This section reports calculated density of states near the Fermi level, maximum atomic spin moment, elastic constant C11 and lattice parameter a for 13 crystals with the Heusler structure. All values come from PBE calculations carried out in the unnamed plane-wave code.

| crystal | DOS within 0.2 eV of the Fermi level (states/eV per atom) | max. spin moment of an atom (μB) | C11 (GPa) | a (Å) |
|---|---|---|---|---|
| MnAg2Sn | 0.3 | 4.0 | 69.86 | 6.7002 |
| MnRh2Sn | 0.5 | 3.8 | 180.36 | 6.2919 |
| MnNi2Sb | 0.6 | 3.6 | 136.59 | 6.0651 |
| MnNi2Sn | 0.7 | 3.5 | 153.73 | 6.0585 |
| TiMnCo2 | 0.5 | 3.0 | 241.81 | 5.8419 |
| MnCo2Si | 0.3 | 2.9 | 316.98 | 5.6279 |
| CrCo2Si | 0.5 | 1.9 | 293.23 | 5.6343 |
| TiAl2Pt | 0.7 | 1.3 | 183.40 | 6.2428 |
| VCo2Si | 0.8 | 1.1 | 291.43 | 5.6730 |
| Al2CoPt | 0.3 | 1.0 | 241.50 | 5.9748 |
| VNi2Sn | 1.3 | 0.7 | 159.79 | 6.0496 |
| Al2CoNi | 0.6 | 0.6 | 210.27 | 5.7576 |
| Zn2RhRu | 1.3 | 0.6 | 208.53 | 6.0467 |

- In terms of elastic constant C11, MnCo2Si (316.98 GPa) and MnAg2Sn (69.86 GPa) mark the two ends of the range.
- The lattice parameter a and the elastic constant C11 broadly move in opposite directions: entries whose lattice parameter a is larger mostly have an elastic constant C11 that is lower.
- One departure from the trend involves MnRh2Sn and MnNi2Sb. The lattice parameter a is 6.2919 Å for MnRh2Sn and 6.0651 Å for MnNi2Sb, whereas the elastic constant C11 is 180.36 GPa and 136.59 GPa respectively, so the elastic constant C11 of MnRh2Sn is higher despite its larger lattice parameter a.
- A mean elastic constant C11 of 300.55 GPa is found for the 3 crystals that contain silicon, and one of 178.58 GPa for those that do not.